**Computed distance to the site's neighbours and change in volume per atom of point defects in crystals that contain indium**

For each of 11 point defects in crystals that contain indium, the table gives the distance to the site's neighbours and change in volume per atom as calculated with LDA in GPAW.

```
crystal    crystal structure                                             defect  mean distance to neighbours (Å)  change in volume (%)
AlGaInAs3               Pmm2                         Ge-doped, cell of 24 atoms                             2.48                 1.330
InTlP2                    Cm    25% Ge, −2% biaxial strain in the (11-20) plane                             2.60                 0.400
In3Sb2P                 P3m1                                             25% Ge                             2.62                −3.325
InMo3Se3              P6_3/m                         Ga-doped, cell of 28 atoms                             3.30                −1.722
InBi                  P4/nmm                                             25% Sn                             3.14                −3.670
InSb                  Cmc2_1  25% Ti, +3.6% biaxial strain in the (11-20) plane                             2.76                −4.290
Li5InTl                  R3m                         Sn-doped, cell of 28 atoms                             2.97                −0.237
InP              zinc blende                         Hg-doped, cell of 32 atoms                             2.50                −0.277
InN                 wurtzite                                              25% C                             2.17                 1.707
GaInAs2                P-4m2                         Ge-doped, cell of 32 atoms                             2.48                −0.119
In2S3                   R-3c                                           12.5% Cd                             2.62                 0.032
```

The largest change in volume per atom in the table belongs to InN with 25% C (1.707 %), the smallest to InSb with 25% Ti (−4.290 %). Where the change in volume per atom is larger, the distance to the site's neighbours is mostly smaller. Against this trend, Ga-doped InMo3Se3 has a distance to the site's neighbours of 3.30 Å, which is larger than the 2.76 Å of InSb with 25% Ti, although its change in volume per atom of −1.722 % is larger than the −4.290 % of InSb with 25% Ti.